Computed change in volume per atom and maximum gap near the Fermi level of point defects in crystals that contain selenium

Each row of the table is one of 10 point defects in crystals that contain selenium. The columns hold change in volume per atom and maximum gap near the Fermi level, and these were computed in the unnamed code with r2SCAN+rVV10.

```
crystal      crystal structure                      defect  change in volume (%)  max. gap near the Fermi level (eV)
Pb3Se2S                   Immm  Ga-doped, cell of 30 atoms                  -2.0                               0.330
CdCuAgSnSe4                I-4  Cl-doped, cell of 40 atoms                   0.4                               0.367
HgSe                    P3_221  Sn-doped, cell of 24 atoms                  -0.5                               0.401
PbSe                 rock salt                     3.7% Na                  -1.1                               0.655
Pb3SeS2                 I4/mmm  Cl-doped, cell of 30 atoms                   0.3                               0.661
Ge7SnSe8                    Cm  Bi-doped, cell of 32 atoms                   0.8                               0.726
Pb7Se2S5                   P-1  Al-doped, cell of 28 atoms                  -1.2                               0.810
GeSe                      Pnma   S-doped, cell of 32 atoms                  -0.6                               1.033
Bi2SeO2                 I4/mmm  Al-doped, cell of 25 atoms                  -1.3                               1.061
MgSe               zinc blende  Mn-doped, cell of 54 atoms                  -0.1                               2.866
```

The maximum gap near the Fermi level does not follow the change in volume per atom in any obvious way. Neither one rises or falls with the other across the table. Of all the crystals here, Bi-doped Ge7SnSe8 has the largest change in volume per atom, with 0.8 %. The smallest change in volume per atom is found for Ga-doped Pb3Se2S, with -2.0 %. Averaged over the 4 crystals that contain lead, the change in volume per atom is -1.0 %. Averaged over all other crystals, it is -0.2 %.